# Calculated maximum atomic spin moment, distance to the site's neighbours and maximum gap near the Fermi level of zinc-doped crystals

The following table lists 6 zinc-doped crystals together with their maximum atomic spin moment, distance to the site's neighbours and maximum gap near the Fermi level, values that were obtained from PBE calculations carried out in GPAW.

```
crystal    crystal structure                             defect  max. spin moment of an atom (μB)  mean distance to neighbours (Å)  max. gap near the Fermi level (eV)
GaInS3                   R3c         Zn-doped, cell of 30 atoms                             0.068                             2.55                               0.214
NaMnAs                P4/nmm         Zn-doped, cell of 24 atoms                             3.554                             2.59                               0.342
AlCo2O4                 Imma         Zn-doped, cell of 28 atoms                             2.393                             1.97                               0.431
GaInSeS                    –  Zn-doped, sheet, cell of 36 atoms                             0.097                             2.49                               0.880
Li4SiGeS6                 Cm         Zn-doped, cell of 36 atoms                             0.159                             2.38                               1.490
Al3InO6                   R3         Zn-doped, cell of 40 atoms                             0.089                             2.08                               3.124
```

- Within this set, Zn-doped NaMnAs has the largest maximum atomic spin moment, at 3.554 μB, whereas Zn-doped GaInS3 has the smallest maximum atomic spin moment, at 0.068 μB.
- In this table, the maximum gap near the Fermi level and the maximum atomic spin moment do not appear to be related in any clear way.
- Taken as a group, the 3 crystals that contain indium show a mean maximum atomic spin moment of 0.085 μB, compared with 2.035 μB for the others.